### Crystals of space group Cm and their band gap and effective electron mass

We calculated the band gap and effective electron mass of 9 crystals of space group Cm with rSCAN in VASP. The results are collected in the table below. The structures used here are not relaxed with the same method. They were relaxed earlier with r2SCAN. The mean atomic mass in the table is not a result of the calculations. It follows directly from the chemical formula.

| crystal | band gap (eV) | electron mass (mₑ) | mean atomic mass (u) |
|---|---|---|---|
| BeCd4Te3Se2 | 1.043 | 0.113 | 99.94 |
| LuScTa2O8 | 4.142 | 1.006 | 59.15 |
| LuNb2AlO8 | 3.539 | 1.258 | 42.98 |
| Al2Ga3InN6 | 2.272 | 0.217 | 38.50 |
| YAlO3 | 2.796 | 0.791 | 32.78 |
| ScNb2AlO8 | 3.679 | 1.155 | 32.15 |
| Ga2SiGeO7 | 3.512 | 0.347 | 32.01 |
| AlGa3B2N6 | 3.231 | 0.368 | 28.48 |
| Sc2SiGeO7 | 5.019 | 2.141 | 27.51 |

Sc2SiGeO7 has the largest band gap, 5.019 eV. BeCd4Te3Se2 has the smallest, 1.043 eV. The table shows a tendency for the effective electron mass to increase with the band gap. Some crystals do not fit this tendency. LuScTa2O8 and LuNb2AlO8 do not follow this tendency. LuScTa2O8 has the larger band gap (4.142 eV against 3.539 eV), but its effective electron mass is smaller (1.006 mₑ against 1.258 mₑ). A further exception is Ga2SiGeO7 compared with YAlO3. The band gap of Ga2SiGeO7 is larger (3.512 eV versus 2.796 eV), while its effective electron mass is smaller (0.347 mₑ versus 0.791 mₑ). For LuNb2AlO8 and Ga2SiGeO7, the band gap is 3.539 eV and 3.512 eV, respectively, which is nearly the same. The effective electron mass is 1.258 mₑ and 0.347 mₑ, which is clearly different.

Calculations of this kind do not show whether all of these crystals can be made. Some of them exist only on paper.